Crystals of space group P6_3/mmc: Young's modulus, bulk modulus and mean nearest-neighbour distance

Listed below are 9 crystals of space group P6_3/mmc together with their Young's modulus, bulk modulus and mean nearest-neighbour distance, as calculated in VASP at the PBEsol level. We include the mean atomic mass for comparison, but it is derived from the formula rather than from the calculations.

\begin{tabular}{lrrrr}
\hline
crystal & Young's modulus (GPa) & mean atomic mass (u) & bulk modulus (GPa) & mean nearest-neighbour distance (Å) \\
\hline
LiGaC & 119.06 & 29.6 & 79 & 2.1929 \\
SrAl2As2 & 95.13 & 58.3 & 59 & 2.6475 \\
ScP & 56.14 & 38.0 & 79 & 2.5815 \\
CsCl & 7.26 & 84.2 & 11 & 3.3704 \\
SiSn & 92.98 & 73.4 & 62 & 2.4670 \\
SrAlSn & 76.92 & 77.8 & 43 & 2.9287 \\
K3P & 18.30 & 37.1 & 15 & 3.2696 \\
CaAuSb & 73.86 & 119.6 & 59 & 2.8946 \\
SrAl2Bi2 & 58.29 & 111.9 & 41 & 2.8251 \\
\hline
\end{tabular}

The bulk modulus and the mean nearest-neighbour distance tend to move in opposite directions: a higher bulk modulus mostly goes with a smaller mean nearest-neighbour distance. Compare ScP with SiSn. The bulk modulus is 79 GPa for ScP and 62 GPa for SiSn, so ScP has the higher bulk modulus, but its mean nearest-neighbour distance is larger: 2.5815 Å against 2.4670 Å. The mean nearest-neighbour distance ranges from 2.1929 Å for LiGaC up to 3.3704 Å for CsCl.